# Calculated net spin moment per atom, band gap and formation energy of crystals of space group P4/nmm that contain fluorine

For 8 crystals of space group P4/nmm that contain fluorine, the net spin moment per atom, band gap and formation energy were calculated with VASP at the r2SCAN level and are given in the table. The mean atomic mass given in the table is obtained from the formula, not from the calculations.

```
crystal  net moment per atom (μB)  mean atomic mass (u)  band gap (eV)  formation energy (eV/atom)
SrMnPF                        1.0                  48.1           0.00                      -2.131
BaMnSbF                       0.0                  83.3           1.09                      -2.103
CaMnPF                        0.9                  36.2           0.00                      -2.102
SrMnSbF                       0.0                  70.8           0.88                      -2.071
CaMnSbF                       0.0                  58.9           0.68                      -1.993
CaFeSbF                       0.7                  59.2           0.00                      -1.779
MnPbPF                        0.8                  78.0           0.00                      -1.081
MnPbSbF                       0.0                 100.7           0.25                      -1.035
```

The mean net spin moment per atom is 0.9 μB for the 3 crystals that contain phosphorus and 0.1 μB for all other crystals in the table. For most crystals in the table, a larger band gap corresponds to a smaller net spin moment per atom.